## Crystals of two elements: minimum direct gap and effective electron mass

This table holds minimum direct gap and effective electron mass for 16 crystals of two elements, each obtained from AM05 calculations run in VASP.

| crystal | structure | minimum direct gap (eV) | electron mass (mₑ) |
|---|---|---|---|
| Mg2C3 | Pnnm | 2.6 | 0.460 |
| BaS2 | C2/c | 1.6 | 0.421 |
| NaI | rock salt | 3.6 | 0.274 |
| SiO2 | C2/c | 5.8 | 0.565 |
| BaSe | rock salt | 2.2 | 0.411 |
| SnO2 | P6_222 | 2.0 | 0.362 |
| Si3Ge | P3m1 | 0.6 | 0.278 |
| SiO2 | P6_222 | 5.9 | 0.530 |
| SnO2 | rutile | 0.9 | 0.184 |
| CdSe | zinc blende | 0.6 | 0.056 |
| GaP | zinc blende | 1.9 | 0.305 |
| ZnTe | P6_422 | 0.4 | 0.054 |
| MgTe | zinc blende | 2.4 | 0.171 |
| CO2 | P6_222 | 6.3 | 1.187 |
| Na2Se | antifluorite | 2.1 | 0.238 |
| Nb2O5 | C2/m | 2.9 | 0.604 |

The effective electron mass is largest for CO2 at 1.187 mₑ and smallest for ZnTe at 0.054 mₑ. Where the minimum direct gap is larger, the effective electron mass is usually larger too. Compare NaI with BaS2: minimum direct gap 3.6 eV and 1.6 eV, effective electron mass 0.274 mₑ and 0.421 mₑ. Here the larger minimum direct gap comes with the smaller effective electron mass. For the remaining entries the mean effective electron mass is 0.267 mₑ, against 0.572 mₑ for the 6 that contain oxygen.